This table covers 8 point defects in crystals that contain oxygen. For each it gives maximum atomic spin moment and gap between filled and empty levels, as calculated with HSE06 using the unnamed plane-wave code. The structures were not relaxed with the method used here. They were relaxed with r2SCAN first.

| crystal | crystal structure | defect | max. spin moment of an atom (μB) | gap between filled and empty levels (eV) |
|---|---|---|---|---|
| NiMoO4 | P2/c | Cr-doped, cell of 24 atoms | 2.555 | 0.0 |
| Ni2SiO4 | spinel | Se-doped, cell of 28 atoms | 1.761 | 2.5 |
| Nb2Cu3O8 | P-1 | Ti-doped, cell of 26 atoms | 0.763 | 1.5 |
| LiNbO3 | R3c | P-doped, cell of 40 atoms | 0.442 | 1.7 |
| ThSiO4 | I4_1/amd | Th vacancy, cell of 35 atoms | 0.402 | 1.5 |
| MgSc2GeO6 | P2_1/c | P-doped, cell of 40 atoms | 0.329 | 2.1 |
| LaAlO3 | R-3c | 7.14% Pb | 0.236 | 1.4 |
| SiO2 | Ibam | Ga-doped, cell of 54 atoms | 0.179 | 0.4 |

At 2.555 μB, the maximum atomic spin moment of Cr-doped NiMoO4 is the largest here. The maximum atomic spin moment of Ga-doped SiO2, 0.179 μB, is the smallest. In this table, the gap between filled and empty levels does not clearly track the maximum atomic spin moment.